**Results for elemental crystals: Fermi velocity and product of resistivity and mean free path**

Listed in the table are the Fermi velocity and product of resistivity and mean free path of 12 elemental crystals, computed with WC using the FLEUR code. The structures themselves come from an earlier relaxation with PBEsol, not from the method used for the properties.

```json
[
  {"crystal": "Li", "structure": "hcp", "mean Fermi velocity (×10⁵ m/s)": 7.698, "resistivity × mean free path (×10⁻¹⁶ Ω m²)": 9.55},
  {"crystal": "Tl", "structure": "bcc", "mean Fermi velocity (×10⁵ m/s)": 12.868, "resistivity × mean free path (×10⁻¹⁶ Ω m²)": 9.07},
  {"crystal": "Tl", "structure": "fcc", "mean Fermi velocity (×10⁵ m/s)": 11.025, "resistivity × mean free path (×10⁻¹⁶ Ω m²)": 7.88},
  {"crystal": "In", "structure": "I4/mmm", "mean Fermi velocity (×10⁵ m/s)": 15.209, "resistivity × mean free path (×10⁻¹⁶ Ω m²)": 6.88},
  {"crystal": "Cu", "structure": "fcc", "mean Fermi velocity (×10⁵ m/s)": 10.859, "resistivity × mean free path (×10⁻¹⁶ Ω m²)": 6.53},
  {"crystal": "Mo", "structure": "bcc", "mean Fermi velocity (×10⁵ m/s)": 8.100, "resistivity × mean free path (×10⁻¹⁶ Ω m²)": 5.83},
  {"crystal": "Re", "structure": "hcp", "mean Fermi velocity (×10⁵ m/s)": 5.188, "resistivity × mean free path (×10⁻¹⁶ Ω m²)": 5.80},
  {"crystal": "Cr", "structure": "bcc", "mean Fermi velocity (×10⁵ m/s)": 5.449, "resistivity × mean free path (×10⁻¹⁶ Ω m²)": 5.72},
  {"crystal": "Tc", "structure": "hcp", "mean Fermi velocity (×10⁵ m/s)": 5.197, "resistivity × mean free path (×10⁻¹⁶ Ω m²)": 4.78},
  {"crystal": "Nb", "structure": "bcc", "mean Fermi velocity (×10⁵ m/s)": 5.702, "resistivity × mean free path (×10⁻¹⁶ Ω m²)": 3.85},
  {"crystal": "V", "structure": "bcc", "mean Fermi velocity (×10⁵ m/s)": 4.088, "resistivity × mean free path (×10⁻¹⁶ Ω m²)": 3.35},
  {"crystal": "Rh", "structure": "fcc", "mean Fermi velocity (×10⁵ m/s)": 6.252, "resistivity × mean free path (×10⁻¹⁶ Ω m²)": 3.22}
]
```

A higher Fermi velocity and a larger product of resistivity and mean free path tend to go together in these crystals, even if not every crystal fits the pattern. One exception is worth pointing out: Rh has a higher Fermi velocity than Re (6.252 ×10⁵ m/s against 5.188 ×10⁵ m/s), but its product of resistivity and mean free path is smaller, 3.22 ×10⁻¹⁶ Ω m² compared with 5.80 ×10⁻¹⁶ Ω m². We see a further exception when In is compared with Li. Here In has the higher Fermi velocity, 15.209 ×10⁵ m/s against 7.698 ×10⁵ m/s for Li. Its product of resistivity and mean free path, however, is smaller: 6.88 ×10⁻¹⁶ Ω m² for In and 9.55 ×10⁻¹⁶ Ω m² for Li. At one end of the range is In, whose Fermi velocity is highest in the table at 15.209 ×10⁵ m/s, and at the other end is V, whose Fermi velocity is lowest, at 4.088 ×10⁵ m/s.